Comparison of formation energy, density and mean nearest-neighbour distance across crystals that contain germanium

Each row gives the calculated formation energy, density and mean nearest-neighbour distance for one of 11 crystals that contain germanium. The calculations used PBEsol, run in VASP 6.6.1.

```
crystal           formation energy (eV/atom)  density (g/cm³)  mean nearest-neighbour distance (Å)
MgCdGe2O4 (R3m)                        -1.34              5.2                               2.0340
Si5Ge4SnC2 (Pm)                         0.24              4.5                               2.1554
Li2GeS3 (Cc)                           -0.91              2.5                               2.2562
Ni7PtSiGe7 (Cm)                        -0.41              8.9                               2.3331
Al8Ge5B (R-3m)                          0.21              3.5                               2.4533
Pd3Pt2IrGe3 (Pm)                       -0.40             13.7                               2.4788
PtGe (Pnma)                            -0.51             13.7                               2.4867
Ti2W2Si3Ge (Pm)                        -0.31              8.7                               2.5741
TaSiGe (F222)                          -0.38             10.3                               2.5793
Y3Ge2F (P-4m2)                         -1.29              5.2                               2.5999
Ge6TeSe5 (Cm)                          -0.21              5.8                               2.6710
```

Of all entries, Si5Ge4SnC2 has the highest formation energy, at 0.24 eV/atom. MgCdGe2O4 has the lowest, at -1.34 eV/atom. Knowing the mean nearest-neighbour distance of a crystal in this table says little about its formation energy.